# Calculated change in volume per atom, distance to the site's neighbours and substitution energy for point defects in crystals that contain potassium

The change in volume per atom, distance to the site's neighbours and substitution energy tabulated here were calculated for 9 point defects in crystals that contain potassium. The calculations used PET-OMat-S+D3(BJ) and were run in UPET 0.3.1.

| crystal | crystal structure | defect | change in volume (%) | mean distance to neighbours (Å) | substitution energy (eV) |
|---|---|---|---|---|---|
| KNaTaNbO6 | Pmmm | Sn-doped, cell of 40 atoms | 0.56 | 2.052 | 4.5 |
| RbKIBr | P4/mmm | Te-doped, cell of 32 atoms | 0.58 | 3.415 | 2.5 |
| CsK3Br4 | Im-3m | Te-doped, cell of 32 atoms | 1.70 | 3.584 | 3.2 |
| KLiTaNbO6 | R3 | Ba-doped, cell of 40 atoms | 3.43 | 2.836 | -1.9 |
| K3SbSe4 | R3c | S-doped, cell of 32 atoms | -0.52 | 2.367 | -0.3 |
| KMgF3 | cubic perovskite | Cs-doped, cell of 35 atoms | 2.28 | 2.929 | 0.7 |
| KMgAs | P4/nmm | Al-doped, cell of 24 atoms | -0.45 | 2.592 | 1.1 |
| KNa2AsO4 | I-42m | Si-doped, cell of 32 atoms | -0.58 | 1.652 | -2.3 |
| KIF4 | I4/mcm | S-doped, cell of 24 atoms | -2.66 | 1.813 | 1.3 |

The distance to the site's neighbours ranges from 1.652 Å for Si-doped KNa2AsO4 up to 3.584 Å for Te-doped CsK3Br4. On balance, a larger change in volume per atom goes with a larger distance to the site's neighbours in this set.

An exception is Ba-doped KLiTaNbO6 compared with Te-doped RbKIBr: although the change in volume per atom of Ba-doped KLiTaNbO6 is larger (3.43 % against 0.58 %), its distance to the site's neighbours is smaller (2.836 Å against 3.415 Å). Splitting the table, the 3 entries that contain oxygen average 2.180 Å in distance to the site's neighbours, compared with 2.783 Å for the others. The defects are neutral, and their energies are for atoms exchanged with the pure elements.